## A table of minimum optical phonon frequency and mean nearest-neighbour distance for crystals of space group Immm that contain oxygen

For 6 crystals of space group Immm that contain oxygen, we calculated the minimum optical phonon frequency and mean nearest-neighbour distance using CHGNet 0.3.0 as implemented in the chgnet package, and the results are collected here. We list the mean atomic mass for reference. It follows from the formula.

```
crystal,min. optical phonon at Γ (cm⁻¹),mean atomic mass (u),mean nearest-neighbour distance (Å)
Ti2NbVO8,-51,30.63,1.98
Ca2Ni3O5,-85,33.62,2.06
Ca2Cu3O5,-166,35.08,2.05
Ca2Zn3O5,-184,35.63,2.10
TiTa2NbO8,21,52.56,2.02
NbVIr2O8,55,54.69,2.00
```

- Crystals with a larger mean nearest-neighbour distance tend to have a lower minimum optical phonon frequency.
- For Ca2Ni3O5 and Ca2Cu3O5 the pattern is reversed: Ca2Ni3O5 leads in mean nearest-neighbour distance (2.06 Å against 2.05 Å), yet its minimum optical phonon frequency is higher (-85 cm⁻¹ against -166 cm⁻¹).
- The minimum optical phonon frequency is highest for NbVIr2O8 (55 cm⁻¹) and lowest for Ca2Zn3O5 (-184 cm⁻¹).

Negative entries in the table of phonon frequencies stand for imaginary frequencies. Where they occur, the structure is not stable in the form considered.